Crystals that contain magnesium: calculated Poisson's ratio, band gap and transverse speed of sound

For 7 crystals that contain magnesium, the table shows the Poisson's ratio, band gap and transverse speed of sound. These were obtained from PBEsol calculations in the unnamed code.

```
crystal       structure  Poisson's ratio  band gap (eV)  transverse speed of sound (km/s)
MgO            wurtzite           0.3362          3.359                               3.8
MgCd2HgSe4        I-42m           0.3654          0.605                               1.6
MgHgTe2            P3m1           0.3587          0.271                               1.4
Na4Mg4SbP3           Cm           0.2469          0.147                               2.7
MgHg4Se5          I-4m2           0.3715          0.000                               1.4
MgAg2       cubic Laves           0.3423          0.000                               2.1
MgVSe2             C2/m           0.2672          0.000                               2.9
```

The transverse speed of sound averages 1.5 km/s over the 3 crystals that contain mercury. Over the rest it averages 2.9 km/s. The table shows an inverse link. A higher Poisson's ratio mostly comes with a lower transverse speed of sound. MgO does not fit the pattern when set beside Na4Mg4SbP3. Its Poisson's ratio is higher (0.3362 against 0.2469). Its transverse speed of sound is higher (3.8 km/s against 2.7 km/s).